For 8 crystals that contain lithium, I calculated the band gap and effective electron mass with MS2 in GPAW 26.7.0, and the results are in the table below. The crystal structures were relaxed with PBEsol before these calculations. Unlike the other columns, the mean atomic mass is simply worked out from the formula.

```
crystal             mean atomic mass (u)  band gap (eV)  electron mass (mₑ)
Li3Bi (Fm-3m)                         57          0.363               0.336
LiAsSe2 (Cm)                          60          0.482               0.089
Li2HgGeO4 (C222_1)                    44          1.745               0.389
LiScS2 (R-3m)                         29          1.901               0.558
Li2TaNbO6 (Fm-3m)                     38          2.254               0.416
KLi2CuO2 (I4mm)                       25          2.943               0.969
Li2ClF (P4/mmm)                       17          7.110               0.537
LiAlF4 (Cmmm)                         18          8.101               0.596
```

Looking at band gap, LiAlF4 comes out highest at 8.101 eV and Li3Bi lowest at 0.363 eV. On the whole, the mean atomic mass falls as the band gap rises in this table. LiAsSe2 doesn't follow this. Its band gap is larger than that of Li3Bi (0.482 eV against 0.363 eV), yet its mean atomic mass, 60 u, is higher than the 57 u of Li3Bi.